Crystals of space group Fm-3m that contain oxygen: lattice parameter a and shear modulus

Using SevenNet 0.13.0 at the SevenNet-l3i5 level, we obtain the lattice parameter a and shear modulus for 10 crystals of space group Fm-3m that contain oxygen. The table below summarizes them.

```
crystal    a (Å)  shear modulus (GPa)
Ba2ZrPbO6   8.60                 69.4
BaSrZr2O6   8.45                 87.6
Ba2ZrNbO6   8.41                 72.6
BaSrHf2O6   8.34                 97.9
Sr2CdReO6   8.32                 17.4
Ba2ZnWO6    8.26                 44.4
Ba2NbRuO6   8.22                 71.5
TaRuPb2O6   8.09                 70.3
KLaTi2O6    7.86                 96.6
CaZrTi2O6   7.76                 68.6
```

Among these crystals, Ba2ZrPbO6 has the largest lattice parameter a, 8.60 Å, and CaZrTi2O6 the smallest, 7.76 Å. The lattice parameter a does not follow the shear modulus in any evident way here. Averaged over the 6 crystals that contain barium, the lattice parameter a is 8.38 Å. For the rest of the table it is 8.01 Å.